The table holds the elastic constant C11 and volume per atom of 19 crystals of two elements. All values are my own calculations with PET-MAD-S 1.6, run in UPET.

\begin{tabular}{lrr}
\hline
crystal & C11 (GPa) & volume per atom (Å³) \\
\hline
In3Te4 (Fd-3m) & 47 & 34.364 \\
GaPb4 (I4/mmm) & 61 & 29.007 \\
InAs (zinc blende) & 74 & 28.411 \\
NaBr (rock salt) & 48 & 26.325 \\
Si7Pb3 (R3m) & 105 & 25.985 \\
Ag2Pb (antifluorite) & 37 & 24.923 \\
ZrTe (WC type) & 133 & 24.387 \\
AlSb (rock salt) & 132 & 23.486 \\
SiGe7 (P-43m) & 104 & 22.545 \\
LuSe (rock salt) & 213 & 22.219 \\
ZrCd3 (Cu3Au type) & 79 & 21.055 \\
LiBr (rock salt) & 49 & 20.452 \\
CaPd2 (cubic Laves) & 130 & 18.966 \\
OsPb (P2\_13) & 205 & 18.940 \\
LaO (rock salt) & 234 & 17.069 \\
TaSi (I4\_1md) & 265 & 16.856 \\
NbMo3 (R-3m) & 276 & 16.229 \\
Nb3N2 (R-3m) & 332 & 12.568 \\
SiC (zinc blende) & 356 & 10.348 \\
\hline
\end{tabular}

I see the volume per atom and the elastic constant C11 moving in opposite directions in most cases: a crystal with a larger volume per atom usually has a lower elastic constant C11. Compare Si7Pb3 with LiBr: the first has the larger volume per atom (25.985 Å³ against 20.452 Å³) and still the higher elastic constant C11 (105 GPa against 49 GPa). GaPb4 and Ag2Pb likewise break the pattern. Of the two, GaPb4 has the larger volume per atom, 29.007 Å³ against 24.923 Å³ for Ag2Pb. Even so, the elastic constant C11 I obtained for GaPb4, 61 GPa, is higher than the 37 GPa of Ag2Pb. Of all entries, SiC comes out with the highest elastic constant C11 (356 GPa), while Ag2Pb has the lowest (37 GPa).